Transverse speed of sound, elastic constant C33 and elastic constant C12 for a set of crystals that contain titanium

Values: transverse speed of sound, elastic constant C33 and elastic constant C12 of 8 crystals that contain titanium, obtained from PET-OMat-S calculations run in UPET 0.3.1.

| crystal | structure | transverse speed of sound (km/s) | C33 (GPa) | C12 (GPa) |
|---|---|---|---|---|
| TiO2 | P4_2/mnm | 5.1 | 467 | 171.5 |
| HfTi2CN2 | P-3m1 | 4.5 | 449 | 137.5 |
| HfTi5O6 | P-6 | 4.7 | 413 | 111.6 |
| ZrHfTiN3 | P3m1 | 4.0 | 405 | 138.3 |
| TiRe2 | P6_3/mmc | 1.9 | 374 | 227.4 |
| Ti2NiCu | P4/nmm | 3.1 | 204 | 121.3 |
| Ti2SnP | P6_3/mmc | 3.0 | 178 | 75.8 |
| HfTi5Ga4 | P4/m | 3.1 | 130 | 54.0 |

The elastic constant C33 mostly rises with the transverse speed of sound: a higher transverse speed of sound tends to come with a higher elastic constant C33. The trend fails for HfTi5Ga4 against TiRe2. With the higher transverse speed of sound (3.1 km/s against 1.9 km/s), HfTi5Ga4 has the lower elastic constant C33 (130 GPa against 374 GPa). At the extremes of transverse speed of sound stand TiO2 with 5.1 km/s and TiRe2 with 1.9 km/s.